The following table holds calculated values. It gives the change in volume per atom and distance to the site's neighbours for 11 point defects in crystals that contain sulfur. The calculations used PET-OMat-S+D3(BJ) in UPET.

| crystal | crystal structure | defect | change in volume (%) | mean distance to neighbours (Å) |
|---|---|---|---|---|
| BPS4 | I222 | 16.7% Ge, +2.4% biaxial strain in the (001) plane | −0.6 | 2.22 |
| Mo4SeS7 | P3m1 | 3.57% N | −0.6 | 2.02 |
| Sn2Se3S | Pc | 12.5% Sb | −0.4 | 2.71 |
| WMo3S8 | Pmm2 | Re-doped, cell of 24 atoms | −0.2 | 2.39 |
| W2SeS3 | P3m1 | 5.56% Cl | 0.2 | 2.49 |
| WMoTe2S2 | P3m1 | 8.33% Cl | 0.4 | 2.53 |
| Mo4Se3S5 | Cm | 12.5% Sc | 1.0 | 2.52 |
| Sn5Se3S7 | P3m1 | 14.3% As | 1.5 | 2.84 |
| Ga4Se3S | Pm | I-doped, cell of 32 atoms | 1.9 | 2.78 |
| In4Se3S | C2/m | 12.5% Pb | 2.2 | 2.83 |
| AlPS4 | I222 | 4.17% I | 2.3 | 2.68 |

Crystals with a larger distance to the site's neighbours mostly have a larger change in volume per atom as well. Sn2Se3S with 12.5% Sb and Mo4Se3S5 with 12.5% Sc form an exception. Sn2Se3S with 12.5% Sb has the larger distance to the site's neighbours of the two, with 2.71 Å against 2.52 Å. Its change in volume per atom, however, is smaller, with −0.4 % against 1.0 %. Consider the 4 crystals that contain molybdenum. Their distance to the site's neighbours has a mean of 2.37 Å. The other crystals have a mean distance to the site's neighbours of 2.65 Å. The distance to the site's neighbours is almost equal for Sn2Se3S with 12.5% Sb (2.71 Å) and AlPS4 with 4.17% I (2.68 Å). The change in volume per atom is not. It is −0.4 % for Sn2Se3S with 12.5% Sb and 2.3 % for AlPS4 with 4.17% I. The largest distance to the site's neighbours belongs to Sn5Se3S7 with 14.3% As. The smallest distance to the site's neighbours belongs to Mo4SeS7 with 3.57% N.